# Values of Young's modulus, Poisson's ratio and Debye temperature across crystals that contain hafnium

We report the calculated Young's modulus, Poisson's ratio and Debye temperature of 14 crystals that contain hafnium. All values come from MACE-MPA-0 runs in MACE.

| crystal | Young's modulus (GPa) | Poisson's ratio | elastic Debye temperature (K) |
|---|---|---|---|
| CaHfAs2 (R-3m) | 121.17 | 0.221 | 316 |
| Ba3Hf2TiO9 (P-3m1) | 240.93 | 0.250 | 490 |
| Hf4CN3 (Pm-3m) | 441.09 | 0.257 | 523 |
| HfGeO4 (Pmmm) | 249.10 | 0.281 | 525 |
| Hf2Ti2VN5 (I4/mmm) | 306.05 | 0.292 | 548 |
| ZrHfTiSiO8 (Imm2) | 244.67 | 0.292 | 597 |
| Hf4CrN5 (I4/m) | 277.37 | 0.302 | 436 |
| ZrHfSiGeO8 (Pm) | 142.43 | 0.304 | 444 |
| Hf2VRu (P4/mmm) | 168.24 | 0.306 | 296 |
| HfTiV2O8 (P1) | 190.80 | 0.306 | 534 |
| Hf2VMoO8 (Cmm2) | 210.07 | 0.318 | 482 |
| Hf3NbO8 (Pm-3m) | 276.63 | 0.325 | 496 |
| Sr2HfTaO6 (C2/m) | 130.66 | 0.362 | 351 |
| HfTiV2O8 (Pm) | 61.67 | 0.367 | 325 |

- At the extremes of Young's modulus lie Hf4CN3, with 441.09 GPa, and HfTiV2O8 (Pm), with 61.67 GPa.
- Crystals with a higher Debye temperature tend to have a higher Young's modulus as well.
- HfTiV2O8 (P1) departs from this trend: its Debye temperature of 534 K exceeds the 436 K of Hf4CrN5, yet its Young's modulus of 190.80 GPa is lower than the 277.37 GPa of Hf4CrN5.
- ZrHfTiSiO8 and Hf4CN3 break the trend as well: the Debye temperature of ZrHfTiSiO8 is higher (597 K against 523 K), while its Young's modulus is lower (244.67 GPa against 441.09 GPa).